## Calculated mean nearest-neighbour distance, bulk modulus and density of crystals that contain silicon

Listed here are 8 crystals that contain silicon with their mean nearest-neighbour distance, bulk modulus and density. The values were calculated with PBE, using VASP. Unlike the other columns, the mean atomic mass comes from the formula rather than from the calculations.

| crystal | mean atomic mass (u) | mean nearest-neighbour distance (Å) | bulk modulus (GPa) | density (g/cm³) |
|---|---|---|---|---|
| SiGe (rock salt) | 50.4 | 2.618 | 83.3 | 4.66 |
| SiSn (P-6m2) | 73.4 | 2.503 | 55.3 | 4.38 |
| Si3As4 (P6_3/m) | 54.8 | 2.407 | 51.9 | 3.57 |
| Si5Sn (P31m) | 43.2 | 2.399 | 75.6 | 3.17 |
| Si9Sn (R3m) | 37.1 | 2.384 | 79.2 | 2.83 |
| Mg3Si2SnN6 (P31m) | 27.7 | 1.854 | 139.4 | 3.83 |
| ZrHfTiSiO8 (I-4m2) | 39.5 | 1.794 | 200.1 | 5.57 |
| ZnSiN2 (P3m1) | 30.4 | 1.792 | 166.5 | 4.68 |

At one end of the range stands SiGe, with a mean nearest-neighbour distance of 2.618 Å. At the other stands ZnSiN2, with 1.792 Å. Crystals with a higher mean atomic mass tend to have a larger mean nearest-neighbour distance as well, although the relation is not strict. One exception is SiSn: its mean atomic mass of 73.4 u is higher than the 50.4 u of SiGe, but its mean nearest-neighbour distance, 2.503 Å, is smaller than that of SiGe, 2.618 Å.